### Single layers: mean nearest-neighbour distance and band gap

rev-vdW-DF2 calculations in Quantum ESPRESSO supplied the mean nearest-neighbour distance and band gap of the 10 single layers in the following table.

```
crystal	mean nearest-neighbour distance (Å)	band gap (eV)
InSnBiTe4	3.05	0.3
HgPbTe2	2.91	0.5
HfTe2	2.88	0.0
Pb4SeS3	2.79	1.0
Ga5InTe6	2.60	1.3
PtSn2S6	2.48	1.4
WMoS4	2.41	1.8
ZrSeS2	2.41	0.8
AgBiP2Se6	2.35	1.4
BaSn2PbF8	2.23	4.3
```

On the whole, the band gap is smaller where the mean nearest-neighbour distance is larger. Ga5InTe6 and ZrSeS2 do not fit the pattern. With 2.60 Å, Ga5InTe6 has a larger mean nearest-neighbour distance than ZrSeS2 with 2.41 Å, yet the band gap of Ga5InTe6 (1.3 eV) is larger than that of ZrSeS2 (0.8 eV).